Change in volume per atom, distance to the site's neighbours, substitution energy and gap between filled and empty levels for a set of vanadium-doped crystals

This entry collects calculated values of the change in volume per atom, distance to the site's neighbours, substitution energy and gap between filled and empty levels for 9 vanadium-doped crystals. All calculations were carried out in GPAW at the PBE level.

```
crystal,crystal structure,defect,change in volume (%),mean distance to neighbours (Å),substitution energy (eV),gap between filled and empty levels (eV)
WSBr,F-43m,"V-doped, cell of 24 atoms",-0.1,2.304,-1.0,0.10
Si2Ge3SnN8,Pm,"V-doped, cell of 28 atoms",0.7,1.874,-1.0,0.30
GaF3,R-3c,"V-doped, cell of 32 atoms",0.8,1.959,-0.9,0.44
Si3Ge3N8,Cc,"V-doped, cell of 28 atoms",0.6,1.862,-0.8,0.05
Cr2MoSi6,C222,"V-doped, cell of 36 atoms",-0.6,2.540,-0.2,0.00
MoP2,P6_3/mmc,"V-doped, cell of 24 atoms",-0.9,2.374,0.1,0.00
Ti2Si3C5,P3m1,"V-doped, cell of 30 atoms",-0.9,1.931,0.9,0.00
BaSrTi2O6,P4mm,"V-doped, cell of 30 atoms",-0.8,1.966,2.4,0.00
HfTi3O8,Cmmm,"V-doped, cell of 24 atoms",-0.6,1.958,2.4,0.07
```

Taken as a whole, the data suggest that a larger change in volume per atom is usually accompanied by a larger gap between filled and empty levels. V-doped Si3Ge3N8 and V-doped WSBr illustrate that the relation is not strict: V-doped Si3Ge3N8 has the larger change in volume per atom of the two (0.6 % against -0.1 %), yet the smaller gap between filled and empty levels (0.05 eV against 0.10 eV).